# Maximum shift of a host atom and outward shift of the neighbours of point defects in crystals that contain aluminium

For 12 point defects in crystals that contain aluminium, maximum shift of a host atom and outward shift of the neighbours were calculated with PET-OMat-S+D3(BJ) using UPET. The results are given below.

```
crystal	crystal structure	defect	max. shift of a host atom (Å)	mean outward shift of neighbours (Å)
ScAl3O6	P-3m1	Sc-on-Al antisite (5-fold site), cell of 40 atoms	0.13	0.126
Sc4AlN5	I4/m	N vacancy (next to 2 Al and 4 Sc), cell of 29 atoms	0.14	0.073
Al2AsP	P-4m2	P-on-Al antisite, cell of 32 atoms	0.06	0.031
GaAlN2	P3m1	Al-on-Ga antisite (site 2 of 2), cell of 32 atoms	0.06	-0.049
AlGa3P4	P-43m	P-on-Ga antisite, cell of 32 atoms	0.05	-0.053
Al2Ga4P3N3	P3m1	P vacancy (site 3 of 3), cell of 35 atoms	0.35	-0.184
LaScAl2O6	Imm2	Sc-on-La antisite, cell of 40 atoms	0.35	-0.209
Al2SeS	P-6m2	Se vacancy, cell of 31 atoms	0.24	-0.224
AlIn3P4	Pmm2	P vacancy (next to 4 In), cell of 31 atoms	0.28	-0.235
Al5Ga3Sb4As4	P3m1	As vacancy (site 3 of 4), cell of 47 atoms	0.55	-0.236
Al2Ga3SbAs4	Imm2	Ga vacancy (site 1 of 3), cell of 29 atoms	0.30	-0.277
LaYAl2O6	R32	Al-on-La antisite, cell of 40 atoms	0.49	-0.495
```

The largest value of outward shift of the neighbours is found for the Sc-on-Al antisite in ScAl3O6, the smallest for the Al-on-La antisite in LaYAl2O6. The two values are 0.126 Å and -0.495 Å. A larger maximum shift of a host atom is mostly accompanied by a smaller outward shift of the neighbours. The tendency does not hold for the Sc-on-Al antisite in ScAl3O6 compared with the P-on-Ga antisite in AlGa3P4. Although the maximum shift of a host atom of the Sc-on-Al antisite in ScAl3O6 is larger (0.13 Å against 0.05 Å), its outward shift of the neighbours, 0.126 Å, is larger than the -0.053 Å of the P-on-Ga antisite in AlGa3P4. Of the crystals in the table, 3 contain scandium. Their mean outward shift of the neighbours is -0.003 Å, compared with -0.191 Å for the others.